The density and volume per atom of crystals of space group R-3m that contain tellurium compared

For this exercise we take 19 crystals of space group R-3m that contain tellurium and tabulate their density and volume per atom, values that were calculated with PBE+D3(BJ) using the unnamed code. Only the mean atomic mass does not stem from the calculations, since the formula already determines it.

```
crystal    mean atomic mass (u)  density (g/cm³)  volume per atom (Å³)
Bi4Te3                    174.1             8.54                  33.9
Bi4Te2Se                  167.2             8.55                  32.4
Bi8Te9                    165.9             8.17                  33.7
Pt3Te4                    156.5            11.28                  23.0
Bi3SbTe6                  151.4             7.60                  33.1
Bi4Te3Se3                 145.6             7.85                  30.8
Bi2Te2S                   141.0             7.64                  30.6
Bi2TeSe2                  140.7             7.81                  29.9
MnBi2Te4                  140.5             7.64                  30.5
Bi2Te2O                   137.8             8.56                  26.8
Sb2Te3                    125.3             6.60                  31.5
Sb8Te9                    124.9             6.62                  31.3
In4Te3                    120.3             6.67                  29.9
Sb2Te2Se                  115.5             6.46                  29.7
Mo4Te3                    109.5             9.57                  19.0
Sb2TeS2                    87.0             5.52                  26.2
Ga2TeSe2                   85.0             6.10                  23.1
Al4Te3                     70.1             4.95                  23.5
Al2TeSe2                   67.9             4.96                  22.8
```

As a rule, though not without exceptions, a higher density goes together with a higher mean atomic mass in this table. A case that runs against it is Mo4Te3, whose density of 9.57 g/cm³ exceeds the 7.60 g/cm³ of Bi3SbTe6, while its mean atomic mass of 109.5 u is lower than the value for Bi3SbTe6, 151.4 u. The heavier atoms of Bi3SbTe6 would by themselves raise its density, yet Bi3SbTe6 is still less dense than Mo4Te3. What makes the difference is that each of its atoms takes up more room, 33.1 Å³ against 19.0 Å³, and since density is mean atomic mass divided by volume per atom, this is enough to reverse the order. The density is highest for Pt3Te4, at 11.28 g/cm³, and lowest for Al4Te3, at 4.95 g/cm³.